# Values of lattice parameter a and formation energy obtained for crystals of space group Im-3m that contain niobium

This section records the lattice parameter a and formation energy calculated for 7 crystals of space group Im-3m that contain niobium. All values came from PBE calculations carried out in VASP.

| crystal | a (Å) | formation energy (eV/atom) |
|---|---|---|
| NbMo7 | 6.3542 | -0.05 |
| NbW7 | 6.3940 | -0.04 |
| Ti7Nb | 6.5045 | 0.09 |
| NbAu7 | 6.6039 | 0.18 |
| NbAg7 | 6.6053 | 0.36 |
| Ta7Nb | 6.6381 | 0.01 |
| NbIn7 | 7.3138 | 0.21 |

The largest lattice parameter a in the table was that of NbIn7 (7.3138 Å), and the smallest was that of NbMo7 (6.3542 Å). The table showed a tendency for the formation energy to be higher in crystals where the lattice parameter a was larger. One exception was Ta7Nb, whose lattice parameter a of 6.6381 Å was larger than the 6.6039 Å of NbAu7, while its formation energy, 0.01 eV/atom, was lower than that of NbAu7, 0.18 eV/atom. With almost the same lattice parameter a (6.6053 Å against 6.6381 Å), NbAg7 and Ta7Nb still differed markedly in formation energy (0.36 eV/atom against 0.01 eV/atom).